## Surface energy, work function, density of states near the Fermi level and mean nearest-neighbour distance, computed for films that contain tungsten

The table below lists surface energy, work function, density of states near the Fermi level and mean nearest-neighbour distance for 16 films that contain tungsten, all calculated with PBE in GPAW.

| crystal | crystal structure | film | surface energy (J/m²) | work function (eV) | DOS within 0.2 eV of the Fermi level (states/eV per atom) | mean nearest-neighbour distance (Å) |
|---|---|---|---|---|---|---|
| WMo(010) | Cmmm | 9.0 Å | 3.042 | 4.74 | 0.821 | 2.6814 |
| TiW(100) | P2_1/m | 10.9 Å | 2.431 | 3.57 | 1.278 | 2.6542 |
| W3Mo2(100) | C2/m | 13.0 Å | 3.380 | 4.33 | 0.746 | 2.6451 |
| K2WCl6(111) | Fm-3m | 11.5 Å | 0.058 | 4.17 | 1.313 | 2.6077 |
| W2SiGe3(010) | Amm2 | 4.7 Å | 1.629 | 4.74 | 0.621 | 2.6055 |
| NbWSi4(100) | C2/m | 16.1 Å | 2.069 | 4.27 | 0.448 | 2.6018 |
| WMoSi2Ge2(010) | Amm2 | 9.3 Å | 1.872 | 4.32 | 0.511 | 2.5577 |
| VWSi4(110) | C2/m | 11.9 Å | 2.201 | 4.94 | 0.520 | 2.5426 |
| W3MoSi8(010) | Cmmm | 3.9 Å | 2.344 | 4.50 | 1.124 | 2.5188 |
| W2B(101) | I4/mcm | 9.1 Å | 3.349 | 4.35 | 0.610 | 2.3301 |
| WP2(010) | Cmc2_1 | 22.4 Å | 1.407 | 4.91 | 0.288 | 2.2878 |
| TaNbWC3(010) | Imm2 | 8.9 Å | 1.418 | 3.79 | 0.615 | 2.1390 |
| WC(11-20) | WC type | 8.8 Å | 3.787 | 4.67 | 0.397 | 2.1372 |
| FeW2B2(100) | Immm | 7.9 Å | 3.756 | 4.77 | 0.563 | 2.0785 |
| WO2(100) | rutile | 15.0 Å | 1.433 | 5.89 | 0.255 | 1.9500 |
| WSiC2(11-20) | P3m1 | 9.3 Å | 1.983 | 4.53 | 0.350 | 1.9070 |

The density of states near the Fermi level and the mean nearest-neighbour distance mostly rise together in this table. Against the trend, TaNbWC3(010) combines a higher density of states near the Fermi level than NbWSi4(100) (0.615 states/eV per atom versus 0.448 states/eV per atom) with a smaller mean nearest-neighbour distance (2.1390 Å versus 2.6018 Å). Between WSiC2(11-20), at 1.9070 Å, and WMo(010), at 2.6814 Å, lie all other mean nearest-neighbour distances of the table.